For 7 crystals of space group Pmc2_1 that contain antimony we computed the lattice parameter a and density with PET-OMat-S in UPET, and the results are collected in the table.

| crystal | a (Å) | density (g/cm³) |
|---|---|---|
| InAlSb2 | 4.540 | 4.814 |
| GaInSbAs | 4.357 | 5.303 |
| Ga2SbAs | 4.227 | 5.201 |
| Al2SbAs | 4.221 | 3.895 |
| TaSbO5 | 3.869 | 6.418 |
| AlGaSbN | 3.331 | 5.177 |
| AlSbN2 | 3.259 | 4.361 |

Knowing the lattice parameter a of a crystal in this table tells you little about its density. The mean lattice parameter a is 4.268 Å among the 3 crystals that contain arsenic and 3.750 Å among the rest. With nearly equal lattice parameter a (4.227 Å and 4.221 Å), Ga2SbAs and Al2SbAs still end up with quite different values of the density, 5.201 g/cm³ and 3.895 g/cm³.